Maximum shift of a host atom, defect formation energy and density of states near the Fermi level of germanium vacancies

Each of the 8 germanium vacancies in the table was calculated with PBE in CP2K 2026.2, and the columns give the maximum shift of a host atom, defect formation energy and density of states near the Fermi level that came out.

```
crystal     crystal structure                                                defect  max. shift of a host atom (Å)  defect formation energy (eV)  DOS within 0.4 eV of the Fermi level (states/eV per atom)
Si2GeC                   P3m1            Ge vacancy (site 2 of 3), cell of 35 atoms                            0.5                        -0.365                                                       0.15
Si3Ge2SnC2               P3m1            Ge vacancy (3-fold site), cell of 31 atoms                            0.6                         0.821                                                       0.18
Ge3C                     P3m1            Ge vacancy (site 6 of 6), cell of 31 atoms                            2.1                         0.518                                                       0.19
Ge7Sn                    Amm2            Ge vacancy (site 2 of 5), cell of 31 atoms                            1.6                         1.621                                                       0.21
Si4Ge6SnPb                 Pm            Ge vacancy (site 6 of 6), cell of 23 atoms                            0.6                         2.065                                                       0.24
Si3Ge5Sn2                 R3m            Ge vacancy (site 5 of 5), cell of 29 atoms                            2.3                         1.144                                                       0.24
Ge2Sn                    P3m1  Ge vacancy (next to 1 Ge and 3 Sn), cell of 23 atoms                            0.3                         1.484                                                       0.26
WSiGe                    I4mm                          Ge vacancy, cell of 26 atoms                            0.3                         1.667                                                       0.34
```

Sorted from the highest defect formation energy to the lowest defect formation energy, the list starts with the Ge vacancy in Si4Ge6SnPb at 2.065 eV and ends with the Ge vacancy in Si2GeC at -0.365 eV. Crystals with a higher density of states near the Fermi level tend to have a higher defect formation energy as well, though this is not a strict rule.

The tendency does not hold for the Ge vacancy in Si3Ge5Sn2 and the Ge vacancy in Ge7Sn. The density of states near the Fermi level of the Ge vacancy in Si3Ge5Sn2 is higher, 0.24 states/eV per atom compared with 0.21 states/eV per atom, but its defect formation energy, 1.144 eV, is lower than that of the Ge vacancy in Ge7Sn, 1.621 eV. Of the crystals in the table, 3 contain carbon. Their mean defect formation energy is 0.325 eV, while the others have a mean of 1.596 eV.